Formation energy and minimum direct gap of crystals that contain oxygen

We report formation energy and minimum direct gap of 8 crystals that contain oxygen, all computed with PBEsol using VASP 6.6.1.

| crystal | structure | formation energy (eV/atom) | minimum direct gap (eV) |
|---|---|---|---|
| NaAgO2 | C2/m | -0.754 | 1.0 |
| Ba3MgSn4O12 | Pmm2 | -2.185 | 1.3 |
| YIn3O6 | R3 | -2.144 | 2.1 |
| La2ScTaO7 | Cmmm | -3.254 | 2.7 |
| Sc2GaInSiO8 | Cm | -2.581 | 3.1 |
| MgTi2ZnO6 | R3 | -2.759 | 3.2 |
| Ba3CaTa2O9 | P-3m1 | -3.142 | 3.4 |
| LaScO3 | C2/c | -3.628 | 4.0 |

The formation energy is highest for NaAgO2, at -0.754 eV/atom, and lowest for LaScO3, at -3.628 eV/atom. Crystals with a higher formation energy mostly have a smaller minimum direct gap. An exception is MgTi2ZnO6: its formation energy is higher than that of La2ScTaO7 (-2.759 eV/atom against -3.254 eV/atom), yet its minimum direct gap is larger (3.2 eV against 2.7 eV). Averaged over the 3 crystals that contain scandium, the formation energy is -3.154 eV/atom. The remaining crystals average -2.197 eV/atom.